Calculated Young's modulus and Poisson's ratio across crystals that contain titanium

The table lists 13 crystals that contain titanium. For each one it gives the Young's modulus and Poisson's ratio. All values were calculated with MACE-MPA-0 in MACE.

| crystal | Young's modulus (GPa) | Poisson's ratio |
|---|---|---|
| HfTiGe2 (Pmma) | 81.6 | 0.3943 |
| Sc2TiFeO6 (Amm2) | 66.7 | 0.3839 |
| Ti2ZnNi (P4/mmm) | 91.3 | 0.3781 |
| TiWSi2 (P-6m2) | 104.9 | 0.3720 |
| Hf2TiRuO8 (C222) | 135.3 | 0.3533 |
| Sc2TiSnO7 (Cm) | 120.5 | 0.3378 |
| Ti3Ta2CuPt4 (P4mm) | 198.6 | 0.3309 |
| NaZrTiBiO6 (Cm) | 64.0 | 0.3099 |
| Hf2Ti2NbN5 (Cm) | 303.7 | 0.3062 |
| Ba3Ti2SnO9 (Cm) | 128.3 | 0.3024 |
| HfTiV2N4 (P2/m) | 295.4 | 0.2977 |
| ZrHfTiS6 (P3m1) | 134.5 | 0.2621 |
| Ba4TiNbSn2O12 (I4/mmm) | 211.0 | 0.2282 |

Hf2Ti2NbN5 has the highest Young's modulus in the table, at 303.7 GPa. NaZrTiBiO6 has the lowest, at 64.0 GPa. The Young's modulus and the Poisson's ratio tend to move in opposite directions. Where the Young's modulus is higher, the Poisson's ratio is usually lower. The tendency does not hold for TiWSi2 and NaZrTiBiO6. With 104.9 GPa against 64.0 GPa, TiWSi2 has the higher Young's modulus, but with 0.3720 against 0.3099, its Poisson's ratio is higher. Keep in mind that a calculated crystal is not always a real one. These results do not show whether each can be made, and some exist only on paper.